Each row of the table is one of 6 crystals that contain zirconium. The columns hold Fermi velocity, density of states near the Fermi level and formation energy. These were obtained from calculations with r2SCAN in the unnamed code.

```
crystal   structure  mean Fermi velocity (×10⁵ m/s)  DOS within 0.2 eV of the Fermi level (states/eV per atom)  formation energy (eV/atom)
ZrNbSiN         R3m                            3.73                                                       0.24                     -0.8955
Zr3Si    Cu3Au type                            3.78                                                       0.84                     -0.3830
ZrTa      CsCl type                            4.29                                                       1.86                      0.2493
ZrVSiN          R3m                            3.18                                                       0.53                     -0.8501
ZrTaGe2      P4/mmm                            4.90                                                       0.50                     -0.3779
Zr3Sn         Fm-3m                            2.28                                                       1.50                     -0.2317
```

- In this table, a higher density of states near the Fermi level tends to go with a higher formation energy. The tendency has exceptions.
- Zr3Si and ZrTaGe2 are an example of an exception. Although the density of states near the Fermi level of Zr3Si is higher, at 0.84 states/eV per atom against 0.50 states/eV per atom, its formation energy is lower, at -0.3830 eV/atom against -0.3779 eV/atom.
- Of all crystals in the table, ZrTa has the highest formation energy, with 0.2493 eV/atom. ZrNbSiN has the lowest, with -0.8955 eV/atom.
- The 3 crystals that contain silicon have a mean formation energy of -0.7095 eV/atom. The other crystals have a mean formation energy of -0.1201 eV/atom.